Crystals of two elements: mean nearest-neighbour distance, formation energy and density

Listed are 17 crystals of two elements and their mean nearest-neighbour distance, formation energy and density. The calculations used PBE and were carried out in VASP. The mean atomic mass is taken from the formula of each crystal. It is not a result of the calculations.

```
crystal	structure	mean nearest-neighbour distance (Å)	formation energy (eV/atom)	mean atomic mass (u)	density (g/cm³)
SnSb	I-4m2	3.129	0.041	120.2	6.850
PdBi	Cmc2_1	2.899	-0.290	157.7	11.913
InPt2	cubic Laves	2.854	-0.203	168.3	15.076
PtRu5	Pmmm	2.663	0.060	116.7	13.758
Ir3Ru7	P3m1	2.659	-0.029	128.4	15.250
TiSi	rock salt	2.546	-0.440	38.0	3.821
Mn3Co5	Im-3m	2.470	0.003	57.4	8.221
La2O3	P6/mmm	2.465	-3.238	65.2	4.692
SiGe7	P3m1	2.460	0.018	67.1	4.776
AlCo	P2/m	2.459	-0.425	43.0	5.948
SiGe	C2/c	2.397	0.014	50.4	3.810
Ru2Si5	P4/mmm	2.384	-0.257	48.9	5.365
Al3Co	P4_2/mnm	2.363	-0.398	35.0	3.790
CrS2	I-42d	2.179	-0.353	38.7	2.609
LuH2	fluorite	2.173	-0.653	59.0	9.302
Co4B3	C2/c	1.963	-0.272	38.3	7.680
Ti4H5	P-42m	1.883	-0.399	21.8	3.988
```

The density is highest for Ir3Ru7, at 15.250 g/cm³, and lowest for CrS2, at 2.609 g/cm³. As a rule here, the density is higher in crystals whose mean atomic mass is higher.

Compare La2O3 with Co4B3. With 65.2 u against 38.3 u, La2O3 has the higher mean atomic mass. Its density, however, is lower, at 4.692 g/cm³ against 7.680 g/cm³. La2O3 has the heavier atoms, yet it is the less dense of the two. The reason is that its atoms take up more room: 23.061 Å³ per atom against 8.283 Å³ for Co4B3. CrS2 and Co4B3 have nearly the same mean atomic mass, 38.7 u and 38.3 u, but clearly different densities: 2.609 g/cm³ and 7.680 g/cm³. Splitting the table helps here. The 3 crystals that contain ruthenium have a mean density of 11.458 g/cm³, the others one of 6.605 g/cm³.